Calculated values of the lattice parameter a and formation energy follow for 7 crystals of space group P4/mmm that contain ruthenium. The method is MS2, and the program is VASP.

```
crystal,a (Å),formation energy (eV/atom)
Ta2AlRu3,3.10,-0.56
TiRu2Mo,2.97,-0.29
TiRu2W,2.96,-0.29
TiTaRu2,3.07,-0.57
AlRu3Mo2,2.89,-0.18
Ti2AlRu3,3.04,-0.81
TiNbRu2,3.07,-0.50
```

The lattice parameter a tends to fall as the formation energy rises. Ta2AlRu3 and Ti2AlRu3 run against this tendency. Ta2AlRu3 has the higher formation energy, −0.56 eV/atom against −0.81 eV/atom, but its lattice parameter a, 3.10 Å, is larger than the 3.04 Å of Ti2AlRu3. Highest value of lattice parameter a: Ta2AlRu3, 3.10 Å. Lowest value: AlRu3Mo2, 2.89 Å.